### Calculated band gap, minimum optical phonon frequency, formation energy and transverse speed of sound of crystals of three elements

The table lists band gap, minimum optical phonon frequency, formation energy and transverse speed of sound for 14 crystals of three elements, calculated with AM05 in VASP 6.6.1.

| crystal | structure | band gap (eV) | min. optical phonon at Γ (cm⁻¹) | formation energy (eV/atom) | transverse speed of sound (km/s) |
|---|---|---|---|---|---|
| W2MoSi6 | C222 | 0.000 | 157 | −0.507 | 4.3 |
| Al3SbAs2 | I-4m2 | 1.148 | 69 | −0.265 | 3.0 |
| ZrPdGe | half-Heusler | 0.690 | 188 | −0.805 | 2.7 |
| TiPdGe | half-Heusler | 0.706 | 207 | −0.643 | 2.7 |
| HfPdGe | half-Heusler | 0.610 | 172 | −0.752 | 2.4 |
| Zn2NiCu | Pmmm | 0.000 | 142 | −0.183 | 2.4 |
| ThNiSn | half-Heusler | 0.192 | 149 | −0.697 | 2.3 |
| KLi2Sb | Heusler | 1.450 | 121 | −0.471 | 2.2 |
| ThPdSn | half-Heusler | 0.353 | 133 | −0.875 | 2.1 |
| In3Sb2P | Imm2 | 0.000 | 38 | −0.107 | 2.1 |
| In4Sb3P | P-43m | 0.000 | 45 | −0.092 | 2.1 |
| ThPtSn | half-Heusler | 0.713 | 114 | −1.047 | 2.0 |
| AlAgTe2 | P3m1 | 0.000 | 58 | −0.200 | 1.7 |
| KAg2Sb | Heusler | 0.000 | 45 | 0.068 | 1.2 |

A higher transverse speed of sound mostly goes with a higher minimum optical phonon frequency in this set. The tendency does not hold in every case. Compare Al3SbAs2 and ThNiSn: the former has the higher transverse speed of sound (3.0 km/s against 2.3 km/s), but its minimum optical phonon frequency is lower (69 cm⁻¹ against 149 cm⁻¹). KAg2Sb has the lowest transverse speed of sound in the table, at 1.2 km/s. The highest transverse speed of sound, 4.3 km/s, is found for W2MoSi6. The series ThNiSn 2.3 km/s, ThPdSn 2.1 km/s, ThPtSn 2.0 km/s shows the transverse speed of sound falling at each step as the varied element moves down its group.

With AM05, calculated band gaps tend to be smaller than the measured values.